The table below gives the in-plane Young's modulus and mean nearest-neighbour distance of 11 sheets that contain selenium, all calculated with PBE in GPAW 26.7.0.

\begin{tabular}{lrr}
\hline
crystal & in-plane Young's modulus (N/m) & mean nearest-neighbour distance (Å) \\
\hline
GaAgSeS & 23 & 2.473 \\
GeSnTeSe & 26 & 2.716 \\
Ga2TeSe & 58 & 2.526 \\
ScSbTeSe2 & 61 & 2.819 \\
Hf3Te2SeS3 & 65 & 2.647 \\
VTeSe & 65 & 2.575 \\
AlGa5Se6 & 66 & 2.477 \\
Ga6TeSe2S3 & 67 & 2.458 \\
PtSeS & 71 & 2.442 \\
TaWSeS3 & 114 & 2.459 \\
Mo2SeS3 & 118 & 2.445 \\
\hline
\end{tabular}

In most cases, the crystal with the larger mean nearest-neighbour distance has the lower in-plane Young's modulus. Hf3Te2SeS3 and GaAgSeS go against this. The mean nearest-neighbour distance of Hf3Te2SeS3 is larger (2.647 Å against 2.473 Å), but its in-plane Young's modulus is higher (65 N/m against 23 N/m). Mo2SeS3 has the highest in-plane Young's modulus in the table (118 N/m). The lowest in-plane Young's modulus belongs to GaAgSeS (23 N/m). Ga6TeSe2S3 and TaWSeS3 have nearly the same mean nearest-neighbour distance (2.458 Å and 2.459 Å) but clearly different in-plane Young's moduli (67 N/m and 114 N/m).